## Calculated density, volume per atom and formation energy for crystals of space group R-3 that contain oxygen

Calculations with SevenNet-l3i5+D3(BJ) in SevenNet 0.13.0 gave the density, volume per atom and formation energy for 14 crystals of space group R-3 that contain oxygen, which are tabulated below. The mean atomic mass in the table was obtained directly from the formula and not from the calculations.

```
crystal	mean atomic mass (u)	density (g/cm³)	volume per atom (Å³)	formation energy (eV/atom)
Li2TaNbO6	38	5.91	10.779	-2.6137
ZnSnO3	46	6.60	11.675	-1.5936
Al2O3	20	3.76	9.003	-3.0318
GaInO3	47	6.77	11.410	-1.7575
LiNbO3	30	4.38	11.218	-2.4873
Li8ZrO6	16	3.05	8.808	-2.3057
ZnCdC2O6	30	4.65	10.636	-1.4249
Li8PbO6	24	4.36	9.106	-1.8183
KSbO3	42	4.46	15.557	-1.7328
Ba2Hf7O16	71	9.14	12.935	-3.5234
AlGaO3	29	5.21	9.220	-2.5043
Al3GaO6	25	4.60	8.908	-2.8001
LaTaPb2O6	83	8.88	15.529	-2.3695
MgGeO3	29	4.87	9.875	-2.2289
```

Across the table, the mean atomic mass and the density mostly increased together. The tendency did not hold for KSbO3 compared with AlGaO3: with a higher mean atomic mass (42 u against 29 u), KSbO3 had a lower density, 4.46 g/cm³ against 5.21 g/cm³. Although its atoms were heavier, KSbO3 was the less dense of the two, because they took up more room (15.557 Å³ per atom against 9.220 Å³ for AlGaO3). Since density is the mean atomic mass divided by the volume per atom, this accounted for the difference. Of the crystals listed, Ba2Hf7O16 had the highest density (9.14 g/cm³) and Li8ZrO6 the lowest (3.05 g/cm³).